## Crystals of space group P4/mmm compared by linear thermal expansion coefficient at 300 K, density and bulk modulus

This covers 11 crystals of space group P4/mmm. The linear thermal expansion coefficient at 300 K, density and bulk modulus in the table were all obtained from PET-OMAD-S calculations in UPET.

\begin{tabular}{lrrr}
\hline
crystal & linear thermal expansion at 300 K (×10⁻⁶/K) & density (g/cm³) & bulk modulus (GPa) \\
\hline
K2HF & 38.3 & 2.047 & 21 \\
K4TeSe & 31.1 & 2.492 & 15 \\
NiCu2Hg & 15.7 & 12.252 & 149 \\
BaSrTe2 & 15.1 & 5.083 & 32 \\
La2PS & 14.2 & 5.491 & 76 \\
AgPd & 12.8 & 11.481 & 148 \\
AuPt & 11.2 & 20.499 & 218 \\
GaAlN2 & 9.7 & 5.831 & 229 \\
ZrAl & 9.1 & 5.227 & 105 \\
LuTiH4 & 7.0 & 7.476 & 104 \\
PtIr & 6.7 & 22.128 & 298 \\
\hline
\end{tabular}

The linear thermal expansion coefficient at 300 K and the bulk modulus tend to move in opposite directions here. Where the linear thermal expansion coefficient at 300 K is larger, the bulk modulus is usually lower. It doesn't hold for NiCu2Hg and LuTiH4. With 15.7 ×10⁻⁶/K against 7.0 ×10⁻⁶/K, NiCu2Hg has the larger linear thermal expansion coefficient at 300 K of the two, yet its bulk modulus (149 GPa) is higher than that of LuTiH4 (104 GPa). The largest linear thermal expansion coefficient at 300 K here belongs to K2HF, at 38.3 ×10⁻⁶/K. The smallest linear thermal expansion coefficient at 300 K belongs to PtIr, at 6.7 ×10⁻⁶/K.